# Computed values of net spin moments per atom across crystals of two elements

The table below lists the net spin moments per atom of 15 crystals of two elements, calculated with PBEsol in VASP 6.6.1. The crystal structures used in these calculations had previously been relaxed with PBE. The mean atomic mass listed in the table is not a result of the calculations but follows directly from the chemical formula.

<table>
<tr><th>crystal</th><th>net moment per atom (μB)</th><th>mean atomic mass (u)</th></tr>
<tr><td>MnS (NiAs type)</td><td>0.000</td><td>43.50</td></tr>
<tr><td>Ti2O3 (P-31c)</td><td>0.009</td><td>28.75</td></tr>
<tr><td>Cr2Se3 (R-3)</td><td>1.200</td><td>68.18</td></tr>
<tr><td>MnW (R-3m)</td><td>0.726</td><td>119.39</td></tr>
<tr><td>CoF3 (ReO3 type)</td><td>0.834</td><td>28.98</td></tr>
<tr><td>Co2Ge (Pnma)</td><td>0.370</td><td>63.50</td></tr>
<tr><td>MnO (R-3m)</td><td>0.000</td><td>35.47</td></tr>
<tr><td>FePt3 (P4/mmm)</td><td>0.000</td><td>160.27</td></tr>
<tr><td>FeRu (Cmmm)</td><td>1.625</td><td>78.46</td></tr>
<tr><td>CrSb (NiAs type)</td><td>1.398</td><td>86.88</td></tr>
<tr><td>MnW (Cmmm)</td><td>0.665</td><td>119.39</td></tr>
<tr><td>VO2 (I4/m)</td><td>0.333</td><td>27.65</td></tr>
<tr><td>CoF2 (rutile)</td><td>1.000</td><td>32.31</td></tr>
<tr><td>VO2 (I4_1/amd)</td><td>0.333</td><td>27.65</td></tr>
<tr><td>MoO2 (P4_2/mnm)</td><td>0.654</td><td>42.65</td></tr>
</table>

For MnW (Cmmm) and MoO2, the net spin moment per atom values of 0.665 μB and 0.654 μB are nearly equal, whereas the mean atomic mass values of 119.39 u and 42.65 u are not. Sorting the crystals by net spin moment per atom does not bring out any consistent trend in the mean atomic mass. The 5 crystals that contain oxygen have a mean net spin moment per atom of 0.266 μB, compared with 0.782 μB for the remaining ones.